Using PBEsol in the unnamed code, we calculated the mean nearest-neighbour distance and effective hole mass of 16 crystals of four elements, and the results are listed below.

| crystal | mean nearest-neighbour distance (Å) | hole mass (mₑ) |
|---|---|---|
| AlGa4As3P2 (I-4m2) | 2.402 | 0.2 |
| SrCaCd4P4 (C2/m) | 2.680 | 0.2 |
| AlGa2In3P6 (P31m) | 2.407 | 0.2 |
| MgCd3Te2Se2 (P3m1) | 2.687 | 0.2 |
| Zn5CdTe5Se (P3m1) | 2.600 | 0.2 |
| AlGaBP3 (P3m1) | 2.163 | 0.3 |
| Mg4CdSe2S3 (R3m) | 2.475 | 0.6 |
| Mg2Zn3CdO6 (P31m) | 1.980 | 0.6 |
| Li2BeSnS4 (I-4) | 2.221 | 0.6 |
| LaLuIn2O6 (I-42m) | 2.156 | 0.8 |
| NaAl3Ag2O6 (C2/m) | 2.069 | 1.2 |
| SiGe2PbO8 (Cmm2) | 1.861 | 1.4 |
| Ba5Ta2Nb2O15 (P-3m1) | 2.088 | 1.5 |
| SrMnWO6 (P312) | 1.962 | 1.7 |
| Ba3ZrSn2O9 (P4/mmm) | 2.234 | 1.8 |
| SiGe2SnO8 (P1) | 1.730 | 3.7 |

Of all entries, MgCd3Te2Se2 has the largest mean nearest-neighbour distance at 2.687 Å, and SiGe2SnO8 has the smallest mean nearest-neighbour distance at 1.730 Å. On the whole, effective hole mass and mean nearest-neighbour distance pull in opposite directions here: where the effective hole mass is larger, the mean nearest-neighbour distance is usually smaller. Exceptions exist. For Ba3ZrSn2O9, the effective hole mass is 1.8 mₑ and the mean nearest-neighbour distance 2.234 Å, for Mg2Zn3CdO6 they are 0.6 mₑ and 1.980 Å, so the effective hole mass of Ba3ZrSn2O9 is larger while its mean nearest-neighbour distance is larger.